Table of volume per atom and density for crystals of space group I4/mmm

For 8 crystals of space group I4/mmm, I ran PBE calculations in VASP 6.6.1 and collected the volume per atom and density in the table below. The mean atomic mass is not a calculated result. It follows directly from the chemical formula.

| crystal | volume per atom (Å³) | density (g/cm³) | mean atomic mass (u) |
|---|---|---|---|
| Na2H | 27.98 | 0.9 | 15.7 |
| NaSr2 | 62.72 | 1.7 | 66.1 |
| Mg5O | 18.10 | 2.1 | 22.9 |
| BP4 | 15.73 | 2.8 | 26.9 |
| RbS3 | 22.61 | 3.3 | 45.4 |
| RuSi4 | 15.71 | 4.5 | 42.7 |
| Co | 10.86 | 9.0 | 58.9 |
| ZnAg2 | 16.69 | 9.3 | 93.7 |

The extremes of the volume per atom are NaSr2 at 62.72 Å³ and Co at 10.86 Å³. The density and the volume per atom tend to move in opposite directions in this table. An exception to this is ZnAg2 compared with RuSi4. Its density is higher (9.3 g/cm³ against 4.5 g/cm³), and still its volume per atom (16.69 Å³) is larger than that of RuSi4 (15.71 Å³). ZnAg2 is denser than RuSi4 even though it has the larger volume per atom. The reason is the mean atomic mass: 93.7 u for ZnAg2 against 42.7 u for RuSi4. Density is mean atomic mass divided by volume per atom, so the heavier atoms more than make up for the extra volume.